Below are 15 crystals that contain gallium with their band gaps. The values were calculated with mBJ, using VASP 6.6.1. These values rest on structures relaxed with r2SCAN. The mean atomic mass column comes from the formula, not from the calculations.

| crystal | structure | band gap (eV) | mean atomic mass (u) |
|---|---|---|---|
| AlGaIn4Sb6 | Pm | 0.5 | 107.21 |
| AlGa2In3Sb6 | P1 | 0.7 | 103.45 |
| Al3GaIn2Sb6 | Cm | 1.0 | 92.57 |
| AlGa3Sb4 | Amm2 | 0.9 | 90.40 |
| Mg4Ga2Ag2Se7S | Pm | 2.8 | 64.83 |
| GaAlAs2 | P-4m2 | 1.9 | 61.64 |
| Ga3In2N5 | R3m | 1.2 | 50.88 |
| YGa2N3 | C2/c | 2.8 | 45.06 |
| AlGa7N8 | Cm | 3.3 | 39.19 |
| Al3Ga2P5 | R3m | 2.4 | 37.53 |
| Y2AlGaO6 | R3 | 5.5 | 37.05 |
| AlGa2N3 | I-4m2 | 3.6 | 34.74 |
| Sc3Al2GaN6 | Amm2 | 2.6 | 28.55 |
| GaHO2 | Pmn2_1 | 5.5 | 25.68 |
| AlGaBN3 | P3m1 | 4.2 | 24.92 |

Al3Ga2P5 and Y2AlGaO6 have nearly the same mean atomic mass (37.53 u and 37.05 u) but clearly different band gaps (2.4 eV and 5.5 eV). As a tendency, a higher mean atomic mass goes with a smaller band gap. Not every pair follows the tendency. AlGa7N8 has a higher mean atomic mass than Sc3Al2GaN6 (39.19 u against 28.55 u), yet its band gap of 3.3 eV is larger than the 2.6 eV of Sc3Al2GaN6. The 4 crystals that contain antimony have a mean band gap of 0.8 eV. For the others the mean is 3.3 eV.